**Table of band gaps for crystals that contain selenium**

Below are 10 crystals that contain selenium with their band gaps. The values come from optB86b-vdW calculations run in VASP. Relaxation of the structures was done earlier, using r2SCAN+D3(BJ). The mean atomic mass is not a calculated result. It follows from the chemical formula.

| crystal | mean atomic mass (u) | band gap (eV) |
|---|---|---|
| MoTeSe (R3m) | 100.8 | 0.7 |
| HfWSe2S2 (Pm) | 97.4 | 0.0 |
| Mo3TeSe5 (Cm) | 90.0 | 0.8 |
| ZnGeSe3 (R-3) | 75.0 | 0.0 |
| GaSe (P6_3/mmc) | 74.3 | 0.9 |
| Zn2SiGeSe6 (R3) | 70.5 | 0.2 |
| Mo3TeSeS4 (Cm) | 69.2 | 0.8 |
| Sn2SeS3 (Cm) | 68.8 | 1.1 |
| Se2C (R-3c) | 56.7 | 2.1 |
| AlSe (P6_3mc) | 53.0 | 1.2 |

As a rule here, the band gap is smaller in crystals whose mean atomic mass is higher. Not every crystal fits. MoTeSe has the higher mean atomic mass (100.8 u, against 75.0 u for ZnGeSe3) but the larger band gap (0.7 eV, against 0.0 eV). The tendency also fails for Mo3TeSe5 and Zn2SiGeSe6. With 90.0 u against 70.5 u, Mo3TeSe5 has the higher mean atomic mass, but its band gap is larger: 0.8 eV compared with 0.2 eV for Zn2SiGeSe6. Compare ZnGeSe3 and GaSe. Their mean atomic masses nearly match at 75.0 u and 74.3 u, while their band gaps are 0.0 eV and 0.9 eV.